For 8 crystals of space group P2_13, the Young's modulus, longitudinal speed of sound and Poisson's ratio were calculated with PET-MAD-S 1.6 using UPET. The results are tabulated below.

| crystal | Young's modulus (GPa) | longitudinal speed of sound (km/s) | Poisson's ratio |
|---|---|---|---|
| FeSi | 332.9 | 7.79 | 0.243 |
| CoSi | 303.2 | 7.36 | 0.263 |
| AlRu | 214.7 | 6.21 | 0.308 |
| NiSi | 50.7 | 5.39 | 0.448 |
| RuGe | 173.9 | 4.90 | 0.308 |
| PtSbAs | 161.9 | 4.34 | 0.260 |
| BaPtSn | 46.1 | 3.15 | 0.370 |
| BaPtPb | 30.7 | 2.54 | 0.385 |

NiSi came out with the highest Poisson's ratio (0.448), while FeSi had the lowest Poisson's ratio (0.243). The table showed a tendency for the Poisson's ratio to be lower in crystals whose Young's modulus was higher. AlRu and PtSbAs were one exception. Although AlRu had the higher Young's modulus (214.7 GPa, against 161.9 GPa for PtSbAs), its Poisson's ratio of 0.308 was higher than the 0.260 of PtSbAs.